### The density of states near the Fermi level and change in volume per atom of point defects in crystals that contain tantalum

Calculations with PBEsol, carried out in VASP, give the density of states near the Fermi level and change in volume per atom of the 11 point defects in crystals that contain tantalum listed below.

```
crystal      crystal structure                                                             defect  DOS within 0.4 eV of the Fermi level (states/eV per atom)  change in volume (%)
TaVN2                      P-6                                                           16.7% Nb                                                        0.2                  -0.1
TaSiAs                  P4/nmm  Ge-doped, +1% biaxial strain in the (001) plane, cell of 24 atoms                                                        0.2                   0.2
TaSi2                   P6_422                                                           5.56% Ge                                                        0.3                   0.6
ZrHfTaN3                  P3m1                                                            16.7% O                                                        0.3                   0.1
TaHg3               Cu3Au type                                                           8.33% Pb                                                        0.4                   1.5
TaW2N3                   P-6m2                                                            16.7% O                                                        0.4                  10.7
Ti3Ta3Al2C4               P3m1                                                            11.1% V                                                        0.4                  -0.8
TaW3C4                    Pmm2                                          B-doped, cell of 32 atoms                                                        0.4                   0.6
TaC                  NiAs type                                         Zr-doped, cell of 36 atoms                                                        0.4                   0.8
Ti2TaNbSi4                Pmmm                                         Al-doped, cell of 32 atoms                                                        0.5                   0.4
TaNbRu2                 P4/mmm                   12.5% W, −0.8% biaxial strain in the (001) plane                                                        0.8                   0.1
```

The change in volume per atom spans from -0.8 % for Ti3Ta3Al2C4 with 11.1% V up to 10.7 % for TaW2N3 with 16.7% O. Here, change in volume per atom and density of states near the Fermi level vary without any clear connection between them. A mean change in volume per atom of 3.6 % is found for the 3 crystals that contain nitrogen, compared with 0.4 % for the others.